All values in the table were calculated with PBEsol in SIESTA 5.4.2 and give the gap between filled and empty levels and maximum atomic spin moment of 7 point defects in crystals that contain molybdenum. Structural relaxation was carried out beforehand with r2SCAN.

```
crystal      crystal structure                                      defect  gap between filled and empty levels (eV)  max. spin moment of an atom (μB)
Ba3SrMo4O16                 P1  Mo vacancy (site 3 of 4), cell of 23 atoms                                      0.74                             0.948
MoPO5                     P4/n                Mo vacancy, cell of 27 atoms                                      0.56                             1.777
CaMo2PbO8                  I-4                                    3.12% Cl                                      0.49                             0.677
Rb4MoS4                  P-43m                 S vacancy, cell of 35 atoms                                      0.32                             1.612
MoS2                         –   Mo-on-S antisite, sheet, cell of 36 atoms                                      0.23                             1.922
MoPbO4                  I4_1/a                 O vacancy, cell of 23 atoms                                      0.08                             1.441
Na2MoO4                 spinel                Na vacancy, cell of 27 atoms                                      0.00                             0.111
```

The Mo vacancy in Ba3SrMo4O16 has the largest gap between filled and empty levels in the table (0.74 eV), and the Na vacancy in Na2MoO4 has the smallest gap between filled and empty levels (0.00 eV). For these crystals, maximum atomic spin moment and gap between filled and empty levels are not clearly related.